# Ionisation energy, electron affinity and band gap of films that contain lead

This page lists the ionisation energy, electron affinity and band gap of 11 films that contain lead. I calculated all values with WC in GPAW 26.7.0. I used structures that had already been relaxed with PBEsol.

```
crystal             crystal structure                     film  ionisation energy (eV)  electron affinity (eV)  band gap (eV)
Ge2PbSe3(001)                       –   9 Å, Ge at the surface                    5.30                    4.70            0.6
Mg2PbSe3(001)                       –   9 Å, Mg at the surface                    4.99                    4.69            0.3
Sn2PbSe3(001)                       –   9 Å, Sn at the surface                    4.33                    4.09            0.2
PbSe(001)                           –   9 Å, Pb at the surface                    4.43                    3.79            0.6
Sn2Pb3Te3Se2(010)                Imm2                   12.5 Å                    4.19                    3.66            0.5
Pb2SeS(11-20)                    R-3m                    8.5 Å                    4.67                    3.54            1.1
SnPbTe2(11-20)                   R-3m                    4.5 Å                    4.46                    3.54            0.9
BaPbH6(11-20)                    R-3m                    3.6 Å                    4.39                    3.45            0.9
BaSnPbO4(001)                       –  13 Å, Pb at the surface                    5.18                    2.85            2.3
Ca6Pb4S5F10(11-20)                  –  10 Å, Pb at the surface                    4.99                    2.74            2.3
PbCl2(100)                       Pnma                    7.5 Å                    5.42                    2.68            2.7
```

I see a general tendency for a larger band gap to go with a smaller electron affinity. One exception is Ge2PbSe3(001): its band gap is larger than that of Sn2PbSe3(001) (0.6 eV against 0.2 eV), yet its electron affinity is larger (4.70 eV against 4.09 eV).